### Results for crystals of space group R3m that contain tin: volume per atom, maximum zone-centre phonon frequency without LO shift and formation energy

The volume per atom, maximum zone-centre phonon frequency without LO shift and formation energy in the following table are calculated values. They were obtained with PET-OMat-S in UPET 0.3.1 for 15 crystals of space group R3m that contain tin.

\begin{tabular}{lrrr}
\hline
crystal & volume per atom (Å³) & max. phonon at Γ, no LO shift (cm⁻¹) & formation energy (eV/atom) \\
\hline
ZrHfNi2Sn2 & 19.1 & 224 & -0.659 \\
Sn4PbTe2S3 & 28.4 & 208 & -0.381 \\
PbSnS3 & 27.5 & 314 & -0.352 \\
Ni3IrSn4 & 17.5 & 216 & -0.103 \\
AlAgAu5Sn & 18.6 & 184 & -0.100 \\
Co2Pt2SnSb & 19.0 & 181 & -0.026 \\
Si6GeSn & 22.4 & 469 & 0.078 \\
SiGeSn3 & 30.5 & 350 & 0.088 \\
Si6SnC & 19.0 & 567 & 0.261 \\
Si4Ge4SnC & 20.8 & 717 & 0.303 \\
Nb2Si3Sn2C3 & 15.8 & 874 & 0.350 \\
SiSnC2 & 13.4 & 783 & 0.401 \\
Si3Ge2Sn2C3 & 17.1 & 774 & 0.435 \\
Ge2Sn3C9 & 12.1 & 1201 & 0.986 \\
SnC4 & 9.5 & 1212 & 1.307 \\
\hline
\end{tabular}

- With 30.5 Å³, the volume per atom of SiGeSn3 is the largest in this table. The volume per atom of SnC4, 9.5 Å³, is the smallest.
- If you compare the formation energy and the volume per atom column, you will see that a higher formation energy mostly goes with a smaller volume per atom.
- SiGeSn3 and ZrHfNi2Sn2 go against this tendency. The formation energy is 0.088 eV/atom for SiGeSn3 and −0.659 eV/atom for ZrHfNi2Sn2, so it is higher for SiGeSn3, but the volume per atom of SiGeSn3 is larger: 30.5 Å³ compared with 19.1 Å³.
- Comparing Si4Ge4SnC with Ni3IrSn4 gives another case of this kind. Of the two, Si4Ge4SnC has the higher formation energy (0.303 eV/atom, compared with −0.103 eV/atom), yet its volume per atom (20.8 Å³) is larger than that of Ni3IrSn4 (17.5 Å³).
- The 7 crystals that contain carbon have a mean volume per atom of 15.4 Å³, the others one of 22.9 Å³.